The table below lists the minimum optical phonon frequency, entropy at 298 K and Debye temperature of 10 crystals that contain sulfur, all calculated with PET-OMAD-S in UPET.

| crystal | structure | min. optical phonon at Γ (cm⁻¹) | entropy at 298 K (J/(K·mol of atoms)) | elastic Debye temperature (K) |
|---|---|---|---|---|
| Bi4S3 | R-3m | 28 | 45 | 160.64 |
| RbLuS2 | R-3m | 67 | 38 | 233.83 |
| MgHgS2 | P3m1 | 41 | 36 | 200.27 |
| MgHgS2 | R3m | 43 | 35 | 203.42 |
| CaMoS4 | I4_1/a | 37 | 33 | 252.99 |
| MgCd2S3 | Imm2 | 51 | 33 | 237.57 |
| CdZnS2 | R3m | 53 | 33 | 272.06 |
| SnS2 | Fd-3m | 59 | 30 | 298.63 |
| MgTiS3 | R-3 | 99 | 28 | 405.85 |
| CoSbS | P2_13 | 110 | 26 | 448.25 |

There is a general tendency for the Debye temperature to be lower in crystals whose entropy at 298 K is higher. The tendency does not hold for every pair. RbLuS2 has the higher entropy at 298 K (38 J/(K·mol of atoms) against 36 J/(K·mol of atoms) for MgHgS2 (P3m1)), yet its Debye temperature of 233.83 K is higher than that of MgHgS2 (P3m1), at 200.27 K. At one end of the range stands Bi4S3, whose entropy at 298 K of 45 J/(K·mol of atoms) is the highest in the table, and at the other end CoSbS, with 26 J/(K·mol of atoms).